Minimum direct gaps for crystals of two elements

Listed: 8 crystals of two elements, with their minimum direct gaps from HSE06 calculations in Quantum ESPRESSO 7.5. Structural relaxation was done separately, with r2SCAN+rVV10. Unlike the other columns, the mean atomic mass is not a result of the calculations but of the formula.

```
crystal    structure  minimum direct gap (eV)  mean atomic mass (u)
WCl6           Im-3m                    2.770                 56.65
MoO3          P2_1/m                    4.135                 35.99
CrF6             R-3                    3.462                 23.71
BP          P6_3/mmc                    0.491                 20.89
AlN         P6_3/mmc                    3.830                 20.49
BN               R3m                    6.117                 12.41
BN             P-6m2                    5.844                 12.41
BN       zinc blende                   10.528                 12.41
```

- Range of the minimum direct gap: from 0.491 eV for BP to 10.528 eV for BN (zinc blende).
- Mean atomic mass and minimum direct gap mostly run opposite: a higher mean atomic mass usually means a smaller minimum direct gap.
- MoO3 and BP go against this. MoO3 has the higher mean atomic mass (35.99 u against 20.89 u), yet its minimum direct gap is larger: 4.135 eV against 0.491 eV.
- Of the crystals, 4 contain nitrogen. Their mean minimum direct gap is 6.580 eV, against 2.715 eV for the others.